**Calculated degree of spin polarisation near the Fermi level, maximum zone-centre phonon frequency without LO shift and minimum optical phonon frequency for crystals of three elements**

For 9 crystals of three elements, the table gives the degree of spin polarisation near the Fermi level, maximum zone-centre phonon frequency without LO shift and minimum optical phonon frequency as calculated with LDA in CP2K.

```
crystal     structure  degree of spin polarisation (%)  max. phonon at Γ, no LO shift (cm⁻¹)  min. optical phonon at Γ (cm⁻¹)
Cr3GaP          Pm-3m                               15                                 655.7                              -66
CaMnPb         P4/nmm                               37                                 198.1                               54
CaMnZn         P4/nmm                               45                                 221.5                              108
FeNiSb   half-Heusler                               79                                 245.3                              174
MnCo2Ge       Heusler                               95                                 283.0                              224
MnNiSb   half-Heusler                               97                                 247.5                              191
MnCoSe   half-Heusler                               99                                 268.8                              198
MnCoS    half-Heusler                              100                                 298.0                              229
MnCoTe   half-Heusler                              100                                 256.7                              188
```

With one element replaced by the next in its group, the degree of spin polarisation near the Fermi level follows no single direction: MnCoS 100 %, MnCoSe 99 %, MnCoTe 100 %. Degree of spin polarisation near the Fermi level and minimum optical phonon frequency mostly rise together: a higher degree of spin polarisation near the Fermi level usually means a higher minimum optical phonon frequency. MnCoTe and MnCo2Ge are an exception. With 100 % against 95 %, MnCoTe has the higher degree of spin polarisation near the Fermi level, yet its minimum optical phonon frequency of 188 cm⁻¹ is lower than the 224 cm⁻¹ of MnCo2Ge.

In this table a negative frequency denotes an imaginary mode. Its presence means the structure is unstable as given.